Table of product of resistivity and mean free path, Young's modulus and bulk modulus, crystals that contain iron

Calculated values of product of resistivity and mean free path, Young's modulus and bulk modulus for 10 crystals that contain iron follow. Method: PBEsol. Program: VASP 6.6.1.

```
crystal,resistivity × mean free path (×10⁻¹⁶ Ω m²),Young's modulus (GPa),bulk modulus (GPa)
FeCoNi (I4mm),6.346,213.4,210.5
FeNiPt (P3m1),6.733,261.4,230.2
FeCoPt (Imm2),7.293,225.2,229.2
FeRh (CsCl type),7.406,230.2,228.4
FeCu3 (Cu3Au type),8.187,102.1,163.7
LiFePt2 (P4/mmm),8.248,166.0,176.8
GaFe3 (Fm-3m),11.359,190.3,202.3
Al3Fe2Ni (P-3m1),12.741,307.1,188.4
SrFe2P2 (I4/mmm),18.118,158.8,98.0
BaFe2As2 (I4/mmm),22.785,119.4,85.8
```

Range of the product of resistivity and mean free path: from 6.346 ×10⁻¹⁶ Ω m² for FeCoNi to 22.785 ×10⁻¹⁶ Ω m² for BaFe2As2. Where the product of resistivity and mean free path is larger, the bulk modulus is usually lower.

FeCoPt runs against this: its product of resistivity and mean free path is larger than that of FeCoNi (7.293 ×10⁻¹⁶ Ω m² against 6.346 ×10⁻¹⁶ Ω m²), yet its bulk modulus is higher (229.2 GPa against 210.5 GPa). The 3 crystals that contain platinum have a mean product of resistivity and mean free path of 7.425 ×10⁻¹⁶ Ω m², the others one of 12.420 ×10⁻¹⁶ Ω m².